Band gap and effective electron mass of crystals of space group R3m

Each of the 7 crystals of space group R3m in the table was calculated with PBE in CP2K, and the table gives the resulting band gap and effective electron mass.

| crystal | band gap (eV) | electron mass (mₑ) |
|---|---|---|
| Al2In3N5 | 0.4 | 0.08 |
| Zn7Te5Se2 | 0.5 | 0.08 |
| Ga4InN5 | 0.5 | 0.09 |
| Mg5Zn3S8 | 0.6 | 0.39 |
| ZrSi4C5 | 0.7 | 0.30 |
| Ti2Si3C5 | 0.7 | 0.83 |
| BaSnO2 | 1.8 | 1.15 |

On the whole, effective electron mass and band gap rise together in this table: where the effective electron mass is larger, the band gap is mostly larger too. The tendency does not hold for Mg5Zn3S8 and ZrSi4C5. Although the effective electron mass of Mg5Zn3S8 is larger (0.39 mₑ compared with 0.30 mₑ), its band gap of 0.6 eV is smaller than the 0.7 eV of ZrSi4C5.